# Formation energy, density and mean nearest-neighbour distance across crystals of three elements

For 15 crystals of three elements, I give the formation energy, density and mean nearest-neighbour distance below. These are calculated values, obtained with PET-MAD-S 1.6 as implemented in UPET. The column for mean atomic mass is derived from each formula, not computed.

```
crystal                    formation energy (eV/atom)  density (g/cm³)  mean nearest-neighbour distance (Å)  mean atomic mass (u)
SiGe3Sn4 (Cm)                                  0.1830             4.97                               2.5777                 90.10
GeSn2Sb (Cm)                                   0.1794             6.89                               2.8114                107.95
NaLiGa8 (C2/m)                                -0.1758             5.12                               2.6387                 58.77
NbW2Si6 (C222)                                -0.3297             8.52                               2.5500                 69.90
Mo2Si3Ge (P4mm)                               -0.3561             7.04                               2.5765                 58.13
Ga2InAs3 (I-4m2)                              -0.4051             5.38                               2.4975                 79.84
LaAl3Ag (I4mm)                                -0.4732             5.20                               2.6984                 65.55
Li2AuSb (F-43m)                               -0.5789             7.88                               2.8346                 83.15
MgCuSe2 (P3m1)                                -0.7252             4.38                               2.4391                 61.45
ZnCd3Se4 (P3m1)                               -0.7695             5.47                               2.5781                 89.81
Nb4AsP3 (Cc)                                  -1.0226             6.84                               2.5479                 67.43
Sc2InN3 (P4/mmm)                              -1.4428             5.81                               2.2447                 41.13
HfTiN2 (R-3m)                                 -1.9386             9.95                               2.1847                 63.59
ZrHfN2 (P-3m1)                                -1.9423            10.49                               2.2622                 74.43
RbZnF3 (cubic perovskite)                     -2.8427             4.99                               2.2219                 41.57
```

As a rule, the mean nearest-neighbour distance is larger where the formation energy is higher, with some exceptions. I note an exception in SiGe3Sn4 and Li2AuSb. The formation energy is 0.1830 eV/atom for SiGe3Sn4 and -0.5789 eV/atom for Li2AuSb, and the mean nearest-neighbour distance is 2.5777 Å and 2.8346 Å, so the mean nearest-neighbour distance of SiGe3Sn4 is smaller. Of all entries, Li2AuSb shows the largest mean nearest-neighbour distance, 2.8346 Å. At the other end is HfTiN2, with 2.1847 Å.